Crystals that contain chromium: shear modulus and density

The table below lists the shear modulus and density of 13 crystals that contain chromium, calculated at the PBEsol level with VASP 6.6.1. The mean atomic mass column comes from the formula alone and involves no calculation.

| crystal | structure | shear modulus (GPa) | mean atomic mass (u) | density (g/cm³) |
|---|---|---|---|---|
| Cr2Tl | I4/mmm | 71 | 102.8 | 11.68 |
| CrMo3 | Fm-3m | 123 | 85.0 | 9.82 |
| Cr3W | Fm-3m | 129 | 85.0 | 11.41 |
| Cr3Mo | Fm-3m | 123 | 63.0 | 8.55 |
| TiCr2WC2 | P4mm | 169 | 60.0 | 9.34 |
| MnCr3AlGa | P4mm | 118 | 51.3 | 7.15 |
| BaCrO3 | cubic perovskite | 88 | 47.5 | 6.73 |
| CrP | Pnma | 149 | 41.5 | 5.87 |
| NaCrS2 | P-3m1 | 38 | 34.8 | 3.30 |
| TiCr3N4 | Pm-3m | 158 | 32.5 | 6.17 |
| Cr4C3N | Pm-3m | 138 | 32.3 | 6.46 |
| CrC | rock salt | 140 | 32.0 | 6.46 |
| LiCrS2 | C2/m | 45 | 30.8 | 3.43 |

At the top of the range for shear modulus is TiCr2WC2, with 169 GPa. At the bottom is NaCrS2, with 38 GPa. Comparing density with shear modulus across the table shows no obvious pattern. The 3 crystals that contain carbon have a mean shear modulus of 149 GPa, against 104 GPa for the remainder.